# Computed ionisation energy, minimum direct gap and effective hole mass of single layers

Each row is one of 6 single layers. The columns hold the ionisation energy, minimum direct gap and effective hole mass. We calculated them in Quantum ESPRESSO with rVV10.

| crystal | ionisation energy (eV) | minimum direct gap (eV) | hole mass (mₑ) |
|---|---|---|---|
| PbAs2Te2Se2 | 5.186 | 1.0 | 0.206 |
| PbBi2Te4 | 5.523 | 1.2 | 0.811 |
| YBiI6 | 6.598 | 2.9 | 1.475 |
| YSiTe3 | 5.672 | 1.1 | 0.240 |
| BN | 5.851 | 4.7 | 0.653 |
| CdCl2 | 8.094 | 3.7 | 1.087 |

Crystals with a larger effective hole mass tend to have a higher ionisation energy as well. Take PbBi2Te4 and YSiTe3. The effective hole mass of PbBi2Te4 is larger, 0.811 mₑ against 0.240 mₑ. But its ionisation energy is lower, 5.523 eV against 5.672 eV.